## Crystals of space group P3m1, calculated elastic constant C13 and longitudinal speed of sound

Below are elastic constant C13 and longitudinal speed of sound for 11 crystals of space group P3m1. These are calculated values, obtained with MACE-MPA-0 in MACE.

| crystal | C13 (GPa) | longitudinal speed of sound (km/s) |
|---|---|---|
| InBSb2 | 49.18 | 3.5 |
| Mg2Cd2SeS3 | 33.16 | 4.4 |
| In6AsP2N3 | 50.26 | 4.4 |
| V3Ge2Sn2C3 | 78.31 | 4.6 |
| TiAlAg | 57.18 | 4.7 |
| NdYO3 | 93.63 | 5.2 |
| CuRu | 123.44 | 5.5 |
| NiRh2Ru | 155.61 | 6.1 |
| Mg4GeSnO8 | 56.32 | 6.1 |
| TiWC | 152.42 | 6.1 |
| HfTaNbC3 | 209.62 | 7.2 |

- The elastic constant C13 ranges from 33.16 GPa for Mg2Cd2SeS3 to 209.62 GPa for HfTaNbC3.
- The elastic constant C13 and the longitudinal speed of sound tend to increase together in this table.
- Compare NdYO3 with Mg4GeSnO8. The elastic constant C13 is 93.63 GPa for NdYO3 and 56.32 GPa for Mg4GeSnO8. The longitudinal speed of sound is 5.2 km/s for NdYO3 and 6.1 km/s for Mg4GeSnO8, so NdYO3 has the lower longitudinal speed of sound despite its higher elastic constant C13.
- The 3 crystals that contain carbon have a mean elastic constant C13 of 146.78 GPa. The others have a mean of 77.35 GPa.